Crystals of two elements: densities of states near the Fermi level

We look at 12 crystals of two elements. The table gives their densities of states near the Fermi level. The values were calculated in CP2K with LDA. Before these calculations, the structures had been relaxed with PBEsol. Note the mean atomic mass column. It is taken from the formula, not from the calculations.

| crystal | mean atomic mass (u) | DOS within 0.2 eV of the Fermi level (states/eV per atom) |
|---|---|---|
| Al2Cu (antifluorite) | 39.2 | 0.28 |
| In4Cu (Ccce) | 104.6 | 0.35 |
| TiGa3 (I4/mmm) | 64.3 | 0.36 |
| Al2Ga (C2/c) | 41.2 | 0.38 |
| TiAl2 (Cmmm) | 33.9 | 0.43 |
| Mn2As (P4/nmm) | 61.6 | 0.53 |
| Ti4C3 (R-3m) | 32.5 | 0.74 |
| VFe4 (Fmmm) | 54.9 | 0.76 |
| Zr2Ga (I4/mcm) | 84.1 | 0.93 |
| Fe2Ge (P6_3/mmc) | 61.4 | 0.95 |
| FeCo4 (C2/m) | 58.3 | 0.96 |
| Zr2Al (I4/mcm) | 69.8 | 1.08 |

Of all the crystals, Zr2Al has the highest density of states near the Fermi level. It is 1.08 states/eV per atom. At the other end stands Al2Cu, with 0.28 states/eV per atom. Is the density of states near the Fermi level related to the mean atomic mass here? The table shows no clear link. The mean density of states near the Fermi level is 0.89 states/eV per atom for the 3 crystals that contain iron. For the others it is 0.56 states/eV per atom.